For 18 films that contain zinc, the following table gives the minimum direct gap, surface energy and electron affinity. These values come from calculations with PBEsol, carried out in the unnamed code.

| crystal | crystal structure | film | minimum direct gap (eV) | surface energy (J/m²) | electron affinity (eV) |
|---|---|---|---|---|---|
| ZnGeO3(10-11) | R-3 | 12.4 Å | 1.7 | 1.43 | 5.409 |
| Zn4TeSe2S(100) | I-42m | 5.7 Å | 2.1 | 0.34 | 3.683 |
| ZnHgSe2(100) | Pna2_1 | 10.7 Å | 0.9 | 0.25 | 4.633 |
| ZnHgTeSe(11-20) | P3m1 | 6.4 Å | 1.5 | 0.14 | 3.908 |
| MgZn2N2(10-11) | P-3m1 | 10.2 Å | 0.3 | 1.07 | 3.583 |
| Zn2SiO4(010) | Pbam | 4.7 Å | 1.8 | 1.06 | 3.420 |
| Zn2Cd3Se2S3(11-20) | R3m | 6.1 Å | 1.8 | 0.41 | 4.003 |
| TiZnO3(0001) | R-3 | 4.6 Å | 3.2 | 0.67 | 3.213 |
| Zn2GeSnAs4(100) | I-4 | 8.6 Å | 0.4 | 0.84 | 4.674 |
| Zn2Hg3Te4Se(11-20) | R3m | 4.4 Å | 1.7 | 0.14 | 3.579 |
| ZnMoO4(001) | P2/c | 7.3 Å | 2.4 | 0.96 | 5.310 |
| Zn2Cd3Te3S2(11-20) | R3m | 8.5 Å | 1.5 | 0.19 | 3.909 |
| Zn4SeS3(11-20) | P3m1 | 5.7 Å | 2.7 | 0.47 | 3.474 |
| Sr2ZnBiP(010) | P2_1/m | 4.5 Å | 1.2 | 0.71 | 2.892 |
| BaZn2P2(100) | I4/mmm | 4.0 Å | 1.2 | 0.72 | 2.256 |
| Mg2Zn2HgSe5(100) | I-4m2 | 6.2 Å | 1.4 | 0.42 | 3.976 |
| ZnCd2S3(100) | C2 | 6.0 Å | 1.9 | 0.48 | 4.042 |
| ZnSe(11-20) | R3m | 4.0 Å | 2.6 | 0.33 | 3.275 |

Although MgZn2N2(10-11) and Zn2SiO4(010) hardly differ in surface energy (1.07 J/m² and 1.06 J/m²), they are clearly apart in minimum direct gap, the values being 0.3 eV for MgZn2N2(10-11) and 1.8 eV for Zn2SiO4(010). The minimum direct gap does not appear to follow the surface energy in any clear way for these crystals. A mean surface energy of 1.03 J/m² is found for the 4 crystals that contain oxygen, against 0.46 J/m² for all the rest.